Change in volume per atom, distance to the site's neighbours and density of states near the Fermi level of 13 point defects in crystals that contain silicon, from r2SCAN calculations in the unnamed plane-wave code.

```
crystal,crystal structure,defect,change in volume (%),mean distance to neighbours (Å),DOS within 0.4 eV of the Fermi level (states/eV per atom)
Si3Ge3Sn2C2,Cm,"B-doped, cell of 30 atoms",0.6,1.97,0.091
Si3Ge2Sn2C3,R3m,25% In,2.0,2.56,0.100
Si2GeSnC2,P3m1,"In-doped, cell of 36 atoms",1.2,2.19,0.113
Si13C3,Pm,3.85% Sb,3.9,2.48,0.131
Si3Ge4Sn2C,Imm2,25% Bi,8.3,2.69,0.142
Si7Sn,P3m1,"Mg-doped, cell of 32 atoms",1.6,2.57,0.147
ThSiS,I4/mmm,"As-doped, cell of 30 atoms",0.2,2.97,0.210
Co2NiSi6,I4/mmm,"Pt-doped, cell of 36 atoms",1.9,2.45,0.213
BaSi2,CdI2 type,11.1% Sc,-3.2,3.06,0.273
TiSi2,Fddd,"4.17% Sn, −3% biaxial strain in the (010) plane",0.9,2.71,0.325
Zr5Si3,P6_3/mcm,"Sb-doped, cell of 48 atoms",0.9,3.01,0.492
TiCoSi,P-62m,"Fe-doped, cell of 27 atoms",0.1,2.61,0.613
Nb5Si3,P6_3/mcm,5% Hf,0.6,2.69,0.683
```

Of all entries, Nb5Si3 with 5% Hf has the highest density of states near the Fermi level and B-doped Si3Ge3Sn2C2 the lowest density of states near the Fermi level, with 0.683 states/eV per atom and 0.091 states/eV per atom. Crystals with a larger distance to the site's neighbours mostly have a higher density of states near the Fermi level.

As-doped ThSiS and Fe-doped TiCoSi go against this. As-doped ThSiS has the larger distance to the site's neighbours (2.97 Å against 2.61 Å) but a lower density of states near the Fermi level (0.210 states/eV per atom against 0.613 states/eV per atom). Averaged over the 5 crystals that contain carbon, density of states near the Fermi level is 0.115 states/eV per atom. The remaining crystals average 0.369 states/eV per atom. Similar distance to the site's neighbours, different density of states near the Fermi level: TiSi2 with 4.17% Sn has 2.71 Å and 0.325 states/eV per atom, Nb5Si3 with 5% Hf has 2.69 Å and 0.683 states/eV per atom.